### Germanium vacancies and their maximum shift of a host atom, outward shift of the neighbours and defect formation energy

The table below holds 16 germanium vacancies. Its columns give the maximum shift of a host atom, outward shift of the neighbours and defect formation energy. The values come from calculations with MACE-MPA-0 in MACE 0.3.16.

| crystal | crystal structure | defect | max. shift of a host atom (Å) | mean outward shift of neighbours (Å) | defect formation energy (eV) |
|---|---|---|---|---|---|
| Ge3As4 | P31c | Ge vacancy (site 2 of 2), cell of 27 atoms | 2.3 | -0.628 | 0.6 |
| Si2Ge | P3m1 | Ge vacancy (site 2 of 2), cell of 23 atoms | 2.1 | -0.618 | 2.1 |
| Ge2TeS | Cm | Ge vacancy (6-fold site), cell of 35 atoms | 0.6 | 0.173 | -0.2 |
| HfGeO4 | Cmmm | Ge vacancy, cell of 23 atoms | 0.5 | 0.247 | 10.2 |
| SiGe7 | Pmm2 | Ge vacancy (site 5 of 5), cell of 31 atoms | 0.4 | -0.300 | 2.2 |
| SiGe3 | P3m1 | Ge vacancy (site 3 of 6), cell of 31 atoms | 0.4 | -0.285 | 1.9 |
| Si3Ge2 | Imm2 | Ge vacancy (site 4 of 4), cell of 29 atoms | 0.4 | -0.291 | 2.3 |
| SiGe2 | P3m1 | Ge vacancy (site 6 of 8), cell of 35 atoms | 0.4 | -0.364 | 1.7 |
| Si3Ge5 | P-42m | Ge vacancy (next to 4 Ge), −1% biaxial strain in the (001) plane, cell of 31 atoms | 0.3 | -0.332 | 2.1 |
| Sr2LiGe3 | Pnnm | Ge vacancy (4-fold site), cell of 47 atoms | 0.3 | -0.018 | 1.3 |
| Si3Ge | P3m1 | Ge vacancy (site 4 of 4), cell of 47 atoms | 0.3 | -0.289 | 2.8 |
| SiGe5 | P6_3mc | Ge vacancy (site 1 of 5), cell of 35 atoms | 0.3 | -0.308 | 2.1 |
| Si3Ge3N8 | Pm | Ge vacancy (site 2 of 3), cell of 27 atoms | 0.2 | -0.064 | 9.0 |
| SiGe | P3m1 | Ge vacancy (site 4 of 4), cell of 31 atoms | 0.2 | -0.188 | 2.6 |
| Co4Si3Ge | R3 | Ge vacancy, cell of 31 atoms | 0.1 | -0.051 | 1.2 |
| CaBe2Ge2 | P4/nmm | Ge vacancy (4-fold site), cell of 29 atoms | 0.1 | 0.045 | 0.7 |

The highest defect formation energy in the table is that of the Ge vacancy in HfGeO4. The lowest is that of the Ge vacancy in Ge2TeS. The defect formation energy and the maximum shift of a host atom show no clear relation in this table.